**Calculated mean nearest-neighbour distance and surface energy of films with (11-20) faces**

Below are 13 films with (11-20) faces. For each, mean nearest-neighbour distance and surface energy were calculated with SevenNet-0, using SevenNet.

\begin{tabular}{lrrrr}
\hline
crystal & crystal structure & film & mean nearest-neighbour distance (Å) & surface energy (J/m²) \\
\hline
GaCuS2(11-20) & P3m1 & 3.7 Å & 2.22 & 0.19 \\
Mg2Cd3Te5(11-20) & R3m & 6.9 Å & 2.79 & 0.24 \\
Li3LaSeC(11-20) & P3m1 & 4.0 Å & 2.25 & 0.38 \\
MgZnSeS(11-20) & P3m1 & 8.0 Å & 2.39 & 0.42 \\
TiSe(11-20) & NiAs type & 6.7 Å & 2.51 & 0.56 \\
AlP(11-20) & wurtzite & 3.9 Å & 2.32 & 0.65 \\
Si3GeSnC3(11-20) & R3m & 8.4 Å & 1.96 & 0.72 \\
NaLuS2(11-20) & R-3m & 7.7 Å & 2.63 & 0.81 \\
MgZnO2(11-20) & R3m & 8.1 Å & 1.94 & 1.12 \\
Co3Ge2(11-20) & P-6m2 & 3.9 Å & 2.40 & 1.13 \\
IrSn(11-20) & NiAs type & 6.1 Å & 2.68 & 1.29 \\
TaNbC2(11-20) & P-6m2 & 5.6 Å & 2.07 & 2.02 \\
NbVCN(11-20) & P3m1 & 5.8 Å & 1.97 & 2.04 \\
\hline
\end{tabular}

Here the mean nearest-neighbour distance says little about the surface energy. No clear trend is seen. Si3GeSnC3(11-20) and NbVCN(11-20) almost match in mean nearest-neighbour distance (1.96 Å, 1.97 Å). In surface energy they differ clearly (0.72 J/m², 2.04 J/m²). Split the table by whether the crystals contain carbon. The 4 that do have a mean surface energy of 1.29 J/m². The others have a mean of 0.71 J/m². NbVCN(11-20) has the highest surface energy in the table, 2.04 J/m². The lowest surface energy belongs to GaCuS2(11-20), with 0.19 J/m².